Calculated formation energy and mean nearest-neighbour distance of crystals that contain hafnium

Here we collect 15 crystals that contain hafnium. For each one the table gives the formation energy and mean nearest-neighbour distance, calculated with SevenNet-l3i5 using SevenNet.

| crystal | structure | formation energy (eV/atom) | mean nearest-neighbour distance (Å) |
|---|---|---|---|
| Sr3Zr2HfO9 | P4/mmm | −3.2477 | 2.2548 |
| MgHfO3 | R3c | −3.1881 | 2.0461 |
| Zr2HfPb3O9 | P4/mmm | −2.4334 | 2.2619 |
| ZrHf2TiS8 | I-4 | −1.2608 | 2.4712 |
| ScZr3HfAlN2 | P3m1 | −1.0374 | 2.4644 |
| Zr3Hf3O2 | C2 | −1.3731 | 2.2549 |
| RbHf2AlS5O | Amm2 | −1.5467 | 2.3108 |
| ZrHf3S8 | P-42m | −1.3309 | 2.5625 |
| HfTiBr6 | Fm-3m | −1.2566 | 2.6226 |
| HfTi2PbO6 | R32 | −2.5003 | 2.0302 |
| ZrHf2SnSe8 | R3m | −0.9015 | 2.7479 |
| Sr2HfSi2O8 | P4bm | −3.0564 | 1.8218 |
| Zr2HfAlN4 | I-4m2 | −1.4379 | 2.1561 |
| ZrHfPb2O6 | P4mm | −2.4952 | 2.1478 |
| Zr2HfTiS8 | C222 | −1.3513 | 2.4778 |

The mean nearest-neighbour distance ranges from 1.8218 Å for Sr2HfSi2O8 up to 2.7479 Å for ZrHf2SnSe8. On the whole, a higher formation energy goes with a larger mean nearest-neighbour distance in this table. Expect some exceptions. An example that breaks the pattern: ScZr3HfAlN2 (formation energy −1.0374 eV/atom, mean nearest-neighbour distance 2.4644 Å) and ZrHf3S8 (formation energy −1.3309 eV/atom, mean nearest-neighbour distance 2.5625 Å). Although the formation energy of ScZr3HfAlN2 is higher, its mean nearest-neighbour distance is smaller.